# Calculated effective hole mass, effective electron mass, volume per atom and formation energy of crystals that contain sulfur

The table that follows reports the effective hole mass, effective electron mass, volume per atom and formation energy of 10 crystals that contain sulfur, each calculated with LDA in ABINIT.

| crystal | hole mass (mₑ) | electron mass (mₑ) | volume per atom (Å³) | formation energy (eV/atom) |
|---|---|---|---|---|
| AlGaCdS4 (I-4) | 0.463 | 0.234 | 21.247 | −0.93 |
| SrCaS2 (R-3m) | 0.464 | 0.384 | 23.561 | −2.34 |
| LiAgS (half-Heusler) | 0.242 | 0.099 | 16.438 | −0.75 |
| MgSiS3 (R-3) | 0.652 | 0.471 | 17.186 | −1.01 |
| Be2HgS3 (P3m1) | 0.517 | 0.232 | 16.871 | −0.76 |
| Ba4S3O (Pm-3m) | 1.107 | 0.406 | 28.862 | −2.22 |
| Zn2HgS3 (P3m1) | 0.270 | 0.098 | 20.386 | −0.65 |
| Mg3ZnS4 (P3m1) | 0.581 | 0.223 | 21.028 | −1.35 |
| Mg2HgS3 (P3m1) | 0.347 | 0.148 | 22.754 | −1.09 |
| SrHfS3 (cubic perovskite) | 0.547 | 0.188 | 23.026 | −1.84 |

Among these crystals, Ba4S3O has the largest volume per atom at 28.862 Å³, while LiAgS has the smallest at 16.438 Å³. There is a broad tendency for the formation energy to be lower in crystals whose volume per atom is larger. Compare Zn2HgS3 with Be2HgS3. The volume per atom is larger for Zn2HgS3 (20.386 Å³ against 16.871 Å³), but the formation energy of Zn2HgS3 is higher (−0.65 eV/atom against −0.76 eV/atom). The volume per atom of Mg2HgS3 (22.754 Å³) is close to that of SrHfS3 (23.026 Å³), whereas their formation energy is clearly different (−1.09 eV/atom and −1.84 eV/atom).